# Computed bulk modulus and basal-plane phonon-limited electron mobility at 300 K of selected crystals that contain scandium

This table gives bulk modulus and basal-plane phonon-limited electron mobility at 300 K for 10 crystals that contain scandium. None of these values are measured. They come from PBEsol calculations carried out in Quantum ESPRESSO. For the mobility, the bands were fitted to HSE06 in VASP, and the electron–phonon couplings come from a GGA in Quantum ESPRESSO.

| crystal | structure | bulk modulus (GPa) | basal-plane phonon-limited electron mobility at 300 K (cm²/(V s)) |
|---|---|---|---|
| ScGaN2 | P3m1 | 157.15 | 835.30 |
| ScGaN2 | P-4m2 | 161.49 | 672.29 |
| ScGaIn2N4 | R-3m | 196.87 | 501.35 |
| YScAlN3 | P3m1 | 202.83 | 498.72 |
| ScAl2GaN4 | P-42m | 180.79 | 412.55 |
| YScGaN3 | P3m1 | 192.87 | 302.77 |
| ScAl2GaN4 | R-3m | 238.26 | 219.11 |
| YScInN3 | P3m1 | 182.58 | 180.07 |
| ScAl2GaN4 | R3m | 239.30 | 176.65 |
| RbScS2 | R-3m | 52.18 | 41.05 |

ScGaN2 (P3m1) has the highest basal-plane phonon-limited electron mobility at 300 K in the table (835.30 cm²/(V s)), and RbScS2 the lowest (41.05 cm²/(V s)). We see no clear trend connecting the bulk modulus to the basal-plane phonon-limited electron mobility at 300 K here. Down the group, the basal-plane phonon-limited electron mobility at 300 K falls steadily: YScAlN3 498.72 cm²/(V s), YScGaN3 302.77 cm²/(V s), YScInN3 180.07 cm²/(V s).